# Table of density, formation energy and mean nearest-neighbour distance for crystals that contain niobium

We calculate the density, formation energy and mean nearest-neighbour distance of 10 crystals that contain niobium. We use PET-MAD-S 1.6+D3(BJ) and run the calculations in UPET 0.3.1. The table below shows the results.

| crystal | density (g/cm³) | formation energy (eV/atom) | mean nearest-neighbour distance (Å) |
|---|---|---|---|
| Li3NbS4 (P-43m) | 1.88 | -1.33 | 2.362 |
| NbS2Cl2 (C2/m) | 3.52 | -1.32 | 2.330 |
| Nb2Br3Cl5 (P1) | 3.81 | -1.47 | 2.435 |
| Nb2Br7Cl (Cm) | 4.55 | -1.31 | 2.518 |
| NbAlAs2Br2 (Pm) | 4.83 | -0.58 | 2.502 |
| NbInF8 (Amm2) | 4.85 | -3.09 | 1.973 |
| TaNb3P4 (C2) | 7.75 | -1.13 | 2.523 |
| NbAs (I4_1md) | 8.08 | -0.83 | 2.606 |
| TaNbP2 (Pc) | 8.95 | -1.10 | 2.518 |
| TaNbSb2 (Imm2) | 10.24 | -0.10 | 2.781 |

Crystals with a larger mean nearest-neighbour distance mostly have a higher density as well. An exception is Nb2Br3Cl5 against NbInF8: Nb2Br3Cl5 has the larger mean nearest-neighbour distance of the two (2.435 Å against 1.973 Å), yet its density of 3.81 g/cm³ is lower than that of NbInF8 (4.85 g/cm³). The 3 crystals that contain tantalum have a mean density of 8.98 g/cm³. The others have a mean of 4.50 g/cm³. NbAlAs2Br2 and TaNbP2 match closely in mean nearest-neighbour distance, at 2.502 Å and 2.518 Å. In density they differ clearly, with 4.83 g/cm³ and 8.95 g/cm³.